Using PBE in VASP, we computed the maximum gap near the Fermi level, maximum shift of a host atom and outward shift of the neighbours of 14 point defects in crystals that contain magnesium. The table summarizes what came out.

| crystal | crystal structure | defect | max. gap near the Fermi level (eV) | max. shift of a host atom (Å) | mean outward shift of neighbours (Å) |
|---|---|---|---|---|---|
| Mg2SiO4 | spinel | Si vacancy, cell of 27 atoms | 2.72 | 0.716 | 0.7 |
| MgZnO2 | R3m | Zn vacancy, cell of 27 atoms | 1.96 | 0.275 | 0.2 |
| MgZn3O4 | P-43m | Mg vacancy, cell of 31 atoms | 1.29 | 0.211 | 0.2 |
| Mg3Zn2CdO6 | P3m1 | Cd-on-Mg antisite (site 1 of 3), cell of 36 atoms | 0.61 | 0.205 | 0.2 |
| Mg2Zn2CdO5 | R3m | Cd-on-Zn antisite (site 1 of 2), cell of 30 atoms | 0.78 | 0.184 | 0.2 |
| MgScGaO4 | R3m | Mg-on-Ga antisite, cell of 28 atoms | 3.23 | 0.120 | 0.1 |
| MgZnSn2O6 | R3 | O vacancy (site 1 of 2), cell of 39 atoms | 1.45 | 0.252 | 0.0 |
| Mg5Zn2O7 | C2/m | Zn-on-Mg antisite (site 3 of 3), cell of 28 atoms | 2.56 | 0.032 | 0.0 |
| MgNiO2 | R-3m | O vacancy, cell of 27 atoms | 0.54 | 0.150 | 0.0 |
| Mg5Zn3O8 | C2/m | Mg-on-Zn antisite (site 1 of 2), cell of 32 atoms | 2.51 | 0.033 | 0.0 |
| MgCdS2 | P3m1 | S vacancy (next to 3 Cd and 1 Mg), cell of 35 atoms | 1.89 | 1.146 | -0.1 |
| Na2MgSiO4 | Pc | O vacancy (site 2 of 4), cell of 31 atoms | 2.76 | 0.139 | -0.1 |
| Mg4Te3S | P-4m2 | S vacancy, +0.75% biaxial strain in the (001) plane, cell of 31 atoms | 1.18 | 0.180 | -0.1 |
| MgZn4O5 | R3m | O vacancy (site 3 of 5), cell of 29 atoms | 1.20 | 0.252 | -0.2 |

There is no clear connection here between maximum gap near the Fermi level and maximum shift of a host atom.